Summary of formation energies for crystals that contain titanium

This memo collects calculated formation energies for 14 crystals that contain titanium. The calculations were run with rev-vdW-DF2 in Quantum ESPRESSO 7.5. The mean atomic mass in the table is not a result of the calculations. It follows directly from the formula.

| crystal | structure | mean atomic mass (u) | formation energy (eV/atom) |
|---|---|---|---|
| TiReMo2Te8 | Pmm2 | 120.6 | −0.24 |
| Ti3WTe8 | Imm2 | 112.4 | −0.43 |
| Zr2TiMoTe8 | P2/m | 112.3 | −0.63 |
| TiW2Se6 | R-3 | 98.8 | −0.61 |
| TiNbW2Se8 | Pmm2 | 95.0 | −0.72 |
| Ti2TaMoSe8 | Pmm2 | 83.7 | −0.91 |
| TiMoSnSe6 | P3m1 | 81.8 | −0.57 |
| TiMo3Se8 | Imm2 | 80.6 | −0.74 |
| Hf2TiS6 | P-31m | 66.4 | −1.64 |
| TiW2SnS8 | P-6m2 | 65.9 | −0.80 |
| TiMoSe2S2 | P3m1 | 61.0 | −0.99 |
| Ti4TeSe4S3 | P3m1 | 60.9 | −1.11 |
| TiMoSeS3 | P3m1 | 53.2 | −1.08 |
| TiMoSnS6 | Cm | 50.5 | −0.86 |

The formation energy ranges from −1.64 eV/atom for Hf2TiS6 to −0.24 eV/atom for TiReMo2Te8. In most cases, a higher formation energy goes together with a higher mean atomic mass. Compare TiMoSnS6 and Hf2TiS6: the formation energy is higher for TiMoSnS6 (−0.86 eV/atom as opposed to −1.64 eV/atom), yet the mean atomic mass of TiMoSnS6 is lower, at 50.5 u against 66.4 u. The mean formation energy is −1.08 eV/atom for the 6 crystals that contain sulfur, and −0.61 eV/atom for all the others.